### Computed band gap and static permittivity for a set of crystals that contain sulfur

We start with 6 crystals that contain sulfur. Their band gap and static permittivity were calculated with PBEsol in the unnamed plane-wave code, and the table shows the results. The mean atomic mass in the table is not a calculated result. It follows directly from the chemical formula.

```
crystal	structure	band gap (eV)	static relative permittivity	mean atomic mass (u)
AgCSN	R3m	2.124	6	41.49
CuAg2Se2C3SN3	Cm	1.784	6	45.61
MgS	P6_3mc	3.317	7	28.18
Li2Al2SeS3	C2	3.201	7	30.37
MgZn4S5	I-4m2	2.245	9	44.61
La4C4S3O	Cm	1.847	17	59.66
```

At one end of the range is MgS, whose band gap is largest in the table at 3.317 eV, and at the other end is CuAg2Se2C3SN3, whose band gap is smallest, at 1.784 eV. If you sort the table by band gap, you will find that a larger band gap generally means a lower mean atomic mass. MgZn4S5 and AgCSN are an example that does not fit. Although the band gap of MgZn4S5 is larger (2.245 eV, versus 2.124 eV for AgCSN), its mean atomic mass is higher (44.61 u, versus 41.49 u).

Band gaps calculated with PBEsol are usually smaller than measured ones.